# Crystals of three elements and their density, formation energy and mean nearest-neighbour distance

So far, 9 crystals of three elements have been calculated with PBE in Quantum ESPRESSO 7.5, and their density, formation energy and mean nearest-neighbour distance are listed in the table. Mean atomic masses were taken from the formulas, not from the calculations.

```
crystal	structure	density (g/cm³)	formation energy (eV/atom)	mean nearest-neighbour distance (Å)	mean atomic mass (u)
YPd2Sb2	P4/nmm	8.03	-0.702	2.77	109
ZnHg2Te3	C2	7.44	-0.169	2.71	142
Cu5AgSn6	R-3	7.86	-0.001	2.63	95
GaAlAs2	R3m	4.33	-0.416	2.48	62
GeSn3C2	P3m1	6.11	0.741	2.29	75
Ta4NbC5	I4/mmm	12.99	-0.657	2.23	88
ZrTi3N4	C2/m	5.88	-1.708	2.12	36
NbRu3O8	Cmmm	6.61	-1.425	1.97	44
TiVO4	I-4m2	3.98	-2.669	1.93	27
```

Where the mean atomic mass is higher, the density is usually higher too. For ZnHg2Te3 and Ta4NbC5, things go the other way: ZnHg2Te3 leads in mean atomic mass with 142 u against 88 u, but its density is lower, at 7.44 g/cm³ compared with 12.99 g/cm³. For ZnHg2Te3 the atoms are heavier than for Ta4NbC5, yet the density is lower. The reason is the larger volume per atom of ZnHg2Te3, 31.59 Å³ against 11.21 Å³, as density equals mean atomic mass over volume per atom. The highest density in the table belongs to Ta4NbC5, at 12.99 g/cm³, and the lowest to TiVO4, at 3.98 g/cm³.